**Transverse speed of sound, minimum optical phonon frequency and density for a set of crystals that contain palladium**

Using LAMMPS with EAM, the transverse speed of sound, minimum optical phonon frequency and density were calculated for 11 crystals that contain palladium, and the table below gives the values.

```
crystal    structure  transverse speed of sound (km/s)  min. optical phonon at Γ (cm⁻¹)  density (g/cm³)
Fe3NiPdPt       Amm2                              2.04                            109.4             11.8
Ni3Pd5          Cmm2                              2.09                             78.2             10.8
NiPd       NiAs type                              2.04                             56.5             10.4
CoNi4Pd5       P-6m2                              2.14                             27.6             10.3
FeCo2Pd3        Pmm2                              2.33                             63.9             10.3
FePd            C2/m                              2.28                             97.5             10.2
Ni2Pd           Immm                              2.26                            138.0             10.0
CoNi2Pd         P3m1                              2.40                             70.3              9.6
Co2NiPd       P2_1/m                              2.38                            102.1              9.6
FeCoNiPd        Pmmm                              2.36                            150.0              9.4
Fe2Pd           C2/c                              2.18                             85.3              9.4
```

The 5 crystals that contain cobalt have a mean transverse speed of sound of 2.32 km/s, the others one of 2.15 km/s. Where the density is higher, the transverse speed of sound is mostly lower. An exception to the tendency is found in FeCo2Pd3 and Fe2Pd, where the density is higher for FeCo2Pd3 (10.3 g/cm³ versus 9.4 g/cm³) while the transverse speed of sound of FeCo2Pd3 is higher (2.33 km/s versus 2.18 km/s).